# Band gap, formation energy, effective hole mass and volume per atom of selected crystals that contain calcium

The table below lists band gap, formation energy, effective hole mass and volume per atom for 9 crystals that contain calcium, calculated with r2SCAN in VASP.

| crystal | structure | band gap (eV) | formation energy (eV/atom) | hole mass (mₑ) | volume per atom (Å³) |
|---|---|---|---|---|---|
| Ca4As2Se | P-6m2 | 0.4 | -1.2989 | 0.99 | 37.0 |
| CaGa2Te4 | Cccm | 0.6 | -0.8144 | 0.46 | 32.0 |
| SrCa2AsN | P4/mmm | 0.7 | -1.2080 | 0.23 | 23.2 |
| CaMgNF | I-4m2 | 1.3 | -2.0414 | 0.91 | 13.4 |
| CaMg3Te8 | R-3 | 1.6 | -0.8274 | 0.54 | 31.1 |
| SrCa2P2 | P-3m1 | 2.0 | -1.3394 | 0.78 | 28.7 |
| SrCa2N2 | P-3m1 | 2.1 | -0.8489 | 1.47 | 18.6 |
| CaMoO4 | I4_1/a | 3.8 | -2.7948 | 2.16 | 13.0 |
| Ca3PbF8 | Pm-3m | 5.5 | -3.8242 | 2.27 | 14.4 |

Crystals with a larger band gap tend to have a smaller volume per atom, though not without exceptions. CaMg3Te8 goes against this: its band gap is larger than that of SrCa2AsN (1.6 eV against 0.7 eV), yet its volume per atom is larger (31.1 Å³ against 23.2 Å³). A further exception is SrCa2P2 against CaMgNF. SrCa2P2 has 2.0 eV for band gap and CaMgNF has 1.3 eV, so SrCa2P2 has the larger band gap, while the volume per atom of SrCa2P2 (28.7 Å³) is larger than that of CaMgNF (13.4 Å³). Band gap ranges from 0.4 eV for Ca4As2Se to 5.5 eV for Ca3PbF8.